# Table: density and mean nearest-neighbour distance of crystals of space group P6_3/mmc

I've put the density and mean nearest-neighbour distance of 11 crystals of space group P6_3/mmc into the table below. The figures come from PET-OMat-S calculations run in UPET. The mean atomic mass follows from the formula alone and needs no calculation of this kind.

```
crystal,density (g/cm³),mean nearest-neighbour distance (Å),mean atomic mass (u)
Li3N,1.67,2.056,9
Al11InO17,3.56,1.846,24
BaVS3,4.21,2.581,57
LiNbO2,5.55,2.142,33
Ba3BiN,5.89,2.957,127
ScFe2,6.17,2.592,52
GdAlCu,6.75,2.754,83
Pr2Co2I,7.00,2.814,105
InBiSb,8.07,3.271,149
GdHgPb,11.39,3.152,188
TaCo2,13.08,2.496,100
```

InBiSb has the largest mean nearest-neighbour distance in the table, at 3.271 Å, and Al11InO17 the smallest, at 1.846 Å. If you compare two crystals, the one with the higher mean atomic mass usually has the larger mean nearest-neighbour distance as well. There are exceptions, such as TaCo2 compared with ScFe2. The mean atomic mass is higher for TaCo2, at 100 u rather than 52 u, and yet the mean nearest-neighbour distance is smaller, at 2.496 Å rather than 2.592 Å.